# How point defects in crystals that contain titanium compare: distance to the site's neighbours, density of states near the Fermi level and change in volume per atom

VASP was used to compute the distance to the site's neighbours, density of states near the Fermi level and change in volume per atom of 10 point defects in crystals that contain titanium with PBEsol. The table collects the results.

```
crystal     crystal structure                                           defect  mean distance to neighbours (Å)  DOS within 0.4 eV of the Fermi level (states/eV per atom)  change in volume (%)
HfTiN                    Cmmm                       Fe-doped, cell of 24 atoms                           2.0258                                                      0.547                -1.433
Ti2CN                    R-3m                                            25% O                           2.1762                                                      0.339                -0.479
Zr2TiN3                 P-3m1                       Mo-doped, cell of 24 atoms                           2.2075                                                      0.347                 0.180
Hf2Ti3CN4                R-3m                                         16.7% Zr                           2.2561                                                      0.362                 0.306
Ti2Ta2NbC5                R3m                                           25% Hf                           2.2605                                                      0.279                 1.096
ZrHfTi2Si8                 Pm                        W-doped, cell of 24 atoms                           2.7024                                                      0.367                -0.379
TiSi                     Cmmm  25% Ge, +1.2% biaxial strain in the (100) plane                           2.7432                                                      0.601                 1.290
Ti5Ga4               P6_3/mcm                                           10% Hf                           2.9342                                                      1.028                 1.918
TiTaAlC                 P-3m1                       In-doped, cell of 32 atoms                           2.9838                                                      0.317                 1.002
TiCd                   P4/nmm                                         12.5% Pb                           3.0543                                                      0.733                 2.585
```

At the top for change in volume per atom stands TiCd with 12.5% Pb, with 2.585 %. At the bottom stands Fe-doped HfTiN, with -1.433 %. As a rule, the distance to the site's neighbours goes up with the change in volume per atom. It is a tendency, not a law. Hf2Ti3CN4 with 16.7% Zr and W-doped ZrHfTi2Si8 go against the trend. The change in volume per atom is 0.306 % for Hf2Ti3CN4 with 16.7% Zr and -0.379 % for W-doped ZrHfTi2Si8. But the distance to the site's neighbours is 2.2561 Å for Hf2Ti3CN4 with 16.7% Zr and 2.7024 Å for W-doped ZrHfTi2Si8, so it is smaller for Hf2Ti3CN4 with 16.7% Zr. Likewise, compare TiSi with 25% Ge with In-doped TiTaAlC. The change in volume per atom is 1.290 % for TiSi with 25% Ge and 1.002 % for In-doped TiTaAlC. The distance to the site's neighbours is 2.7432 Å for TiSi with 25% Ge and 2.9838 Å for In-doped TiTaAlC. Here the crystal with the larger change in volume per atom has the distance to the site's neighbours that is smaller. Split the table in two. The 4 crystals that contain nitrogen average -0.357 % in change in volume per atom, the rest 1.252 %.